In this section we look at 12 crystals of space group R3m, whose birefringence, effective electron mass and volume per atom were calculated with PBE in VASP and are given in the table below. Only the mean atomic mass stands apart from the calculated values, because it is determined by the formula.

```json
[
  {"crystal": "Al2AsP", "mean atomic mass (u)": 40, "birefringence, extraordinary less ordinary index": 0.000, "electron mass (mₑ)": 0.3, "volume per atom (Å³)": 22.155},
  {"crystal": "Al5As3P2", "mean atomic mass (u)": 42, "birefringence, extraordinary less ordinary index": -0.005, "electron mass (mₑ)": 0.3, "volume per atom (Å³)": 22.431},
  {"crystal": "KTaO3", "mean atomic mass (u)": 54, "birefringence, extraordinary less ordinary index": -0.011, "electron mass (mₑ)": 0.5, "volume per atom (Å³)": 13.101},
  {"crystal": "Ca2ZrHfO6", "mean atomic mass (u)": 45, "birefringence, extraordinary less ordinary index": -0.025, "electron mass (mₑ)": 0.5, "volume per atom (Å³)": 14.244},
  {"crystal": "BaCaSO", "mean atomic mass (u)": 56, "birefringence, extraordinary less ordinary index": -0.009, "electron mass (mₑ)": 0.5, "volume per atom (Å³)": 22.879},
  {"crystal": "AlAsO3", "mean atomic mass (u)": 30, "birefringence, extraordinary less ordinary index": -0.061, "electron mass (mₑ)": 0.7, "volume per atom (Å³)": 11.595},
  {"crystal": "KBrO3", "mean atomic mass (u)": 33, "birefringence, extraordinary less ordinary index": -0.141, "electron mass (mₑ)": 0.9, "volume per atom (Å³)": 18.564},
  {"crystal": "PbTiO3", "mean atomic mass (u)": 61, "birefringence, extraordinary less ordinary index": -0.208, "electron mass (mₑ)": 1.4, "volume per atom (Å³)": 12.932},
  {"crystal": "NaScPBr", "mean atomic mass (u)": 45, "birefringence, extraordinary less ordinary index": -0.587, "electron mass (mₑ)": 1.6, "volume per atom (Å³)": 23.840},
  {"crystal": "CsRbCl2O6", "mean atomic mass (u)": 39, "birefringence, extraordinary less ordinary index": -0.116, "electron mass (mₑ)": 1.7, "volume per atom (Å³)": 20.991},
  {"crystal": "NaNO3", "mean atomic mass (u)": 17, "birefringence, extraordinary less ordinary index": -0.242, "electron mass (mₑ)": 1.8, "volume per atom (Å³)": 12.910},
  {"crystal": "LiNO3", "mean atomic mass (u)": 14, "birefringence, extraordinary less ordinary index": -0.250, "electron mass (mₑ)": 2.6, "volume per atom (Å³)": 12.607}
]
```

The table suggests that the effective electron mass generally runs against the birefringence: crystals whose birefringence is higher mostly have an effective electron mass that is smaller. Looking closely, CsRbCl2O6 and PbTiO3 do not fit the pattern. The birefringence is -0.116 for CsRbCl2O6 and -0.208 for PbTiO3, while the effective electron mass is 1.7 mₑ for CsRbCl2O6 and 1.4 mₑ for PbTiO3, so the effective electron mass of CsRbCl2O6 is larger.